# Crystals of three elements: net spin moment per atom and mean nearest-neighbour distance

Calculated values of net spin moment per atom and mean nearest-neighbour distance for 10 crystals of three elements are collected in the table. The calculations used OFR2 in VASP 6.6.1.

| crystal | net moment per atom (μB) | mean nearest-neighbour distance (Å) |
|---|---|---|
| MnAu2Sn (Heusler) | 1.057 | 2.87 |
| MnAg2Sn (Heusler) | 1.053 | 2.85 |
| MnPt2Sn (Heusler) | 1.038 | 2.76 |
| MnPd2Sn (Heusler) | 1.054 | 2.75 |
| GdMg2Pt9 (R-3m) | 0.580 | 2.73 |
| MnCo2Pb (Heusler) | 1.287 | 2.60 |
| MnNi6Sn (Fm-3m) | 0.677 | 2.55 |
| Ti3VN4 (Pm-3m) | 0.163 | 2.10 |
| Mg2NiO3 (Immm) | 0.000 | 2.08 |
| NiBiO3 (Imma) | 0.192 | 2.03 |

As a rule, a larger net spin moment per atom goes with a larger mean nearest-neighbour distance in this table. Compare MnCo2Pb with MnAg2Sn: MnCo2Pb has the larger net spin moment per atom, 1.287 μB against 1.053 μB, and still its mean nearest-neighbour distance (2.60 Å) is smaller than that of MnAg2Sn (2.85 Å). On average, the net spin moment per atom is 1.028 μB for the 6 crystals that contain manganese and 0.234 μB for the others. With 1.287 μB, MnCo2Pb has the largest net spin moment per atom in the table, while Mg2NiO3 has the smallest, 0.000 μB.